Calculated band gap and effective electron mass of sheets that contain oxygen

The table lists the band gap and effective electron mass of 6 sheets that contain oxygen, calculated with GLLB-SC in GPAW. The atomic positions and cell shapes come from an earlier relaxation with rev-vdW-DF2.

```
crystal	form	band gap (eV)	electron mass (mₑ)
MoO3	single layer	3.24	0.67
MgSnO2	3 layers	2.35	0.54
TiGeO3	2 layers	2.49	8.44
GeSiO3	2 layers	5.27	1.04
BiIO	single layer	3.08	0.23
PdSeO3	single layer	2.20	3.06
```

GeSiO3 has the largest band gap in the table, 5.27 eV. The smallest is that of PdSeO3, 2.20 eV. The band gap does not follow the effective electron mass in any consistent way here.